**Maximum atomic spin moment, volume per atom and band gap of crystals that contain oxygen**

I ran r2SCAN calculations in the unnamed plane-wave code on 10 crystals that contain oxygen to get their maximum atomic spin moment, volume per atom and band gap. The table gives the results.

| crystal | max. spin moment of an atom (μB) | volume per atom (Å³) | band gap (eV) |
|---|---|---|---|
| Gd2BiO2 (I4/mmm) | 6.91 | 20.8 | 0.0 |
| Gd2O3 (P-3m1) | 6.84 | 14.2 | 4.1 |
| Fe2TeSO8F2 (C2) | 3.97 | 12.7 | 1.6 |
| ScFeBi2O6 (R3) | 3.87 | 13.2 | 2.0 |
| SrFeO3 (cubic perovskite) | 3.30 | 11.2 | 0.0 |
| MgCd3Co2O6 (P31m) | 2.43 | 13.9 | 0.0 |
| La2TiNiO6 (Fm-3m) | 1.62 | 11.9 | 2.0 |
| VP2O7 (P2_1) | 0.81 | 12.6 | 0.6 |
| Nb2Cu3O8 (P-1) | 0.68 | 11.5 | 0.7 |
| CuSiO3 (Imm2) | 0.62 | 8.6 | 0.0 |

On the whole, the maximum atomic spin moment is larger where the volume per atom is larger. VP2O7 does not fit this: its volume per atom is larger than that of SrFeO3 (12.6 Å³ against 11.2 Å³), yet its maximum atomic spin moment is smaller (0.81 μB against 3.30 μB).

MgCd3Co2O6 and Fe2TeSO8F2 likewise break the pattern. Of the two, MgCd3Co2O6 has the larger volume per atom, 13.9 Å³ against 12.7 Å³ for Fe2TeSO8F2. Even so, the maximum atomic spin moment I obtained for MgCd3Co2O6, 2.43 μB, is smaller than the 3.97 μB of Fe2TeSO8F2. The volume per atom ranges from 8.6 Å³ for CuSiO3 to 20.8 Å³ for Gd2BiO2. The volume per atom hardly differs between Fe2TeSO8F2 (12.7 Å³) and VP2O7 (12.6 Å³), while the maximum atomic spin moment does, 3.97 μB against 0.81 μB.